Results for crystals that contain iron: formation energy, net spin moment per atom and mean nearest-neighbour distance

For 13 crystals that contain iron, the formation energy, net spin moment per atom and mean nearest-neighbour distance were calculated with r2SCAN in the unnamed plane-wave code. The values are collected in the following table. Unlike the other columns, the mean atomic mass is obtained from the formula rather than from the calculations.

\begin{tabular}{lrrrrr}
\hline
crystal & structure & formation energy (eV/atom) & net moment per atom (μB) & mean nearest-neighbour distance (Å) & mean atomic mass (u) \\
\hline
FeCoNi4Pt3 & Cm & -0.164 & 1.03 & 2.54 & 103.87 \\
Fe7Sn4 & P-6m2 & 0.228 & 1.57 & 2.52 & 78.70 \\
FeCu3Se2S2 & P-42m & -0.337 & 0.38 & 2.31 & 58.57 \\
Al8FeRuOs2 & Pm & -0.467 & 0.11 & 2.55 & 62.77 \\
CsFeBr4 & P4/mmm & -1.214 & 0.00 & 2.75 & 84.73 \\
FeCu2SnSe4 & I-42m & -0.357 & 0.00 & 2.44 & 77.19 \\
Al4FeOs & Pmc2\_1 & -0.330 & 0.19 & 2.53 & 59.00 \\
Fe3As & P6\_3/mmc & -0.025 & 2.04 & 2.52 & 60.61 \\
Fe7Ru & Fm-3m & 0.145 & 2.67 & 2.61 & 61.50 \\
MnFe2Ni6Pd3 & Pmm2 & -0.150 & 1.30 & 2.56 & 69.84 \\
Fe2CoPt5 & I4/mmm & -0.291 & 1.36 & 2.71 & 143.25 \\
LaFe2BiO6 & R3 & -2.062 & 1.00 & 2.05 & 55.56 \\
Fe7Co & Fm-3m & 0.087 & 2.67 & 2.56 & 56.23 \\
\hline
\end{tabular}

For most pairs of crystals, the one with the higher formation energy also has the larger net spin moment per atom. The trend does not hold for FeCu2SnSe4 and LaFe2BiO6. Although the formation energy of FeCu2SnSe4 is higher, at -0.357 eV/atom compared with -2.062 eV/atom, its net spin moment per atom is smaller: 0.00 μB against 1.00 μB.

Not all of these crystals are necessarily accessible in practice. The calculations do not address this, and some exist only on paper.